This table covers 17 crystals that contain indium. For each of them it gives the volume per atom and formation energy. The values come from WC calculations run in SIESTA.

```
crystal	structure	volume per atom (Å³)	formation energy (eV/atom)
YAl2InN4	P2/m	10.985	-1.15
Sc4In3N7	R-3m	11.912	-1.31
InCu4Bi	F-43m	15.661	0.09
NaInO	P4/mmm	16.833	-0.97
InAg2Au	Heusler	17.954	-0.07
In2Au9Sn	P-3m1	18.180	-0.08
InBP2	R3m	18.249	0.13
Lu2Zn3In3	Pmm2	19.940	-0.29
CuInS2	I-42d	21.172	-0.50
InAu	NiAs type	22.221	-0.14
In4AgAu	P4/mmm	24.056	-0.09
InAgS2	I-42d	24.192	-0.48
GaIn3P4	R3m	24.549	-0.22
GaIn5As5P	Cm	27.247	-0.21
In5As3P2	Imm2	27.560	-0.21
In5Sb2As3	Imm2	31.011	-0.14
AlIn3Sb4	R3m	33.730	-0.07
```

Sorted by formation energy, the table starts with Sc4In3N7 at -1.31 eV/atom. It ends with InBP2 at 0.13 eV/atom. In this table, the volume per atom does not follow the formation energy in any clear way.